This report covers 15 point defects in crystals that contain silicon. Their density of states near the Fermi level and change in volume per atom were obtained from PBEsol calculations carried out with Quantum ESPRESSO 7.5.

```
crystal,crystal structure,defect,DOS within 0.4 eV of the Fermi level (states/eV per atom),change in volume (%)
Si3C,P-4m2,"Co-doped, cell of 32 atoms",0.23,-3.7
Ni3PtSiGe,P3m1,25% Pd,0.48,-0.6
Si3Sn2,R3m,16.7% P,0.35,-0.1
Mo3Si,Pm-3n,8.33% W,0.47,0.2
PdPtSi,I-4m2,"Au-doped, +3% biaxial strain in the (001) plane, cell of 24 atoms",0.38,0.2
Si5Ge2C3,I-4m2,16.7% N,0.23,0.5
TiMoSi4,F222,"Nb-doped, cell of 36 atoms",0.36,0.7
Ti4Si7Ge,C2,4.76% Al,0.38,0.8
Ru2SiGe,P4/mmm,12.5% As,0.22,0.9
NbSiC2,R3m,"Al-doped, cell of 28 atoms",0.38,1.0
SrHg2Si2,Imm2,"25% Al, −1.2% biaxial strain in the (001) plane",0.31,1.3
ZrCuSi2,P4/nmm,"In-doped, cell of 32 atoms",0.39,1.6
TiSi,Pnma,6.25% Sb,0.42,2.2
PdPtSi2,Pmc2_1,"25% As, +2.4% biaxial strain in the (010) plane",0.33,2.2
Si3C2,R3m,25% B,0.21,3.5
```

The largest change in volume per atom belongs to Si3C2 with 25% B (3.5 %), the smallest change in volume per atom to Co-doped Si3C (−3.7 %). In this table the density of states near the Fermi level and the change in volume per atom show no clear relation to each other.